**Calculated density of states near the Fermi level and defect formation energy for point defects in crystals that contain platinum**

For 16 point defects in crystals that contain platinum, density of states near the Fermi level and defect formation energy were calculated with r2SCAN using VASP 6.6.1. The results are tabulated below.

```
crystal	crystal structure	defect	DOS within 0.4 eV of the Fermi level (states/eV per atom)	defect formation energy (eV)
SrPt3P	P4/nmm	Ar interstitial, cell of 31 atoms	0.32	4.921
PtTe2	CdI2 type	Te interstitial, cell of 28 atoms	0.42	4.172
SrGa2NiPt	P4/nmm	Sr interstitial, cell of 31 atoms	0.50	3.631
Ga3Pt2	P-3m1	Ga interstitial, cell of 31 atoms	0.23	2.925
LaPt3Si	P4mm	Si vacancy, cell of 29 atoms	0.38	2.522
ThLaPt4Si4	Cmmm	Si vacancy (site 2 of 2), cell of 29 atoms	0.49	2.123
AuPt	R-3m	N interstitial, cell of 33 atoms	0.51	2.103
YInPt	P-62m	Pt vacancy (next to 6 In and 3 Y), cell of 26 atoms	0.54	1.983
Ni2Pt2SiGe3	Pm	Pt vacancy (next to 4 Ge, 4 Ni and 2 Si), cell of 31 atoms	0.31	1.796
Zr2PtIr3Si4	P-4m2	Zr-on-Ir antisite (4-fold site), cell of 40 atoms	0.34	1.558
PtGe2	Pnnm	Pt interstitial, cell of 25 atoms	0.28	1.033
MnPt8	I4/mmm	Mn-on-Pt antisite (next to 1 Mn and 11 Pt), cell of 27 atoms	0.97	0.682
La8Pt5Ir	I-4	Ir-on-Pt antisite (site 2 of 2), cell of 28 atoms	0.81	0.672
Pt2SiGe	Pm	Ge-on-Si antisite (site 4 of 4), cell of 32 atoms	0.25	0.436
NaPt3B	P6/mmm	B interstitial, cell of 31 atoms	0.24	-0.090
Ni3PtSi4	Pm	Pt-on-Ni antisite (site 3 of 3), cell of 32 atoms	0.28	-0.387
```

The Ar interstitial in SrPt3P has the highest defect formation energy in the table, 4.921 eV. The lowest defect formation energy, -0.387 eV, belongs to the Pt-on-Ni antisite in Ni3PtSi4. In this set, the density of states near the Fermi level does not follow the defect formation energy in any clear way.

The defects carry no charge, and atoms added or removed are taken from or given to the pure elements.